The following table gives calculated values for 11 crystals of space group P4mm that contain ruthenium. The density of states near the Fermi level, formation energy and c-axis Drude plasma energy were computed with PBEsol, and all runs were performed with Quantum ESPRESSO 7.5.

```
crystal    DOS within 0.2 eV of the Fermi level (states/eV per atom)  formation energy (eV/atom)  c-axis Drude plasma energy (eV)
CuPtIrRu                                                       0.663                      −0.037                            5.075
AlCuIrRu                                                       0.862                      −0.170                            3.193
TiTaAlRu                                                       1.086                      −0.321                            2.665
NiRuSiGe                                                       0.345                      −0.357                            4.090
IrRuSiGe                                                       0.467                      −0.366                            5.332
TaAlNiRu                                                       0.838                      −0.443                            4.651
Al3NiCuRu                                                      0.378                      −0.537                            4.698
TaAlRhRu                                                       0.577                      −0.661                            5.199
Al3NiIrRu                                                      0.271                      −0.771                            3.978
Al3NiPtRu                                                      0.296                      −0.787                            3.519
Al3NiRhRu                                                      0.263                      −0.817                            3.855
```

A comparison of c-axis Drude plasma energy and density of states near the Fermi level across the table reveals no clear trend. Averaged over the 8 crystals that contain aluminium, the c-axis Drude plasma energy is 3.970 eV. For the remaining crystals the mean is 4.832 eV. The highest c-axis Drude plasma energy in the table belongs to IrRuSiGe (5.332 eV), the lowest to TiTaAlRu (2.665 eV).